Crystals that contain zinc: mean nearest-neighbour distance and formation energy

For 8 crystals that contain zinc, the table gives the mean nearest-neighbour distance and formation energy as obtained from MACE-MPA-0+D3(BJ) calculations carried out with MACE. No calculation enters the mean atomic mass. It follows from the formula of each crystal.

| crystal | structure | mean nearest-neighbour distance (Å) | formation energy (eV/atom) | mean atomic mass (u) |
|---|---|---|---|---|
| MgZnO2 | R3m | 1.9807 | -2.1958 | 30.42 |
| Mg3Zn5O8 | Pm | 1.9523 | -2.0178 | 32.99 |
| Zn2Al2GaInO8 | Cm | 1.9314 | -2.2534 | 35.52 |
| Zn2AlGa2InO8 | C2/m | 1.9812 | -2.1041 | 38.57 |
| ZnSn5O6 | Cm | 2.1381 | -1.4212 | 62.91 |
| Zn4CdSe5 | I-4m2 | 2.4791 | -0.6611 | 76.88 |
| Zn3Pb5O8 | P4mm | 2.2064 | -1.2244 | 85.01 |
| Zn5Te3Se2 | Cm | 2.5148 | -0.4909 | 86.76 |

Of the crystals listed, Zn5Te3Se2 has the highest formation energy, -0.4909 eV/atom, and Zn2Al2GaInO8 the lowest, -2.2534 eV/atom. On the whole, the mean nearest-neighbour distance is larger where the formation energy is higher. The trend does not hold for Mg3Zn5O8 and MgZnO2. With -2.0178 eV/atom, Mg3Zn5O8 has the higher formation energy (against -2.1958 eV/atom for MgZnO2), but its mean nearest-neighbour distance is smaller: 1.9523 Å against 1.9807 Å.